Survey of minimum direct gaps across crystals of space group R3m that contain nitrogen

The following 12 crystals of space group R3m that contain nitrogen were calculated with LDA. The program was Quantum ESPRESSO 7.5. The table shows their minimum direct gaps. The crystal structures had been relaxed beforehand with PBEsol. The mean atomic mass in the table was not computed. It is fixed by the chemical formula.

```
crystal    minimum direct gap (eV)  mean atomic mass (u)
HfSi2N4                      2.330                    42
ZrSi2N4                      2.185                    29
GaInN2                       0.269                    53
AlIn3N4                      0.160                    53
BaSrBrN                      1.465                    80
La2ScAlN4                    0.225                    51
Y2ScAlN4                     1.046                    38
TiSi2N4                      1.541                    23
AlGaIn2N4                    0.398                    48
Y2Sc2InN5                    1.115                    45
Sc4GaN5                      2.475                    32
GaBN2                        3.436                    27
```

On the whole, the minimum direct gap is smaller where the mean atomic mass is higher. This is a tendency, not a law. BaSrBrN is an exception. Its mean atomic mass is higher than that of La2ScAlN4 (80 u against 51 u). Yet its minimum direct gap, 1.465 eV, is larger than that of La2ScAlN4, 0.225 eV.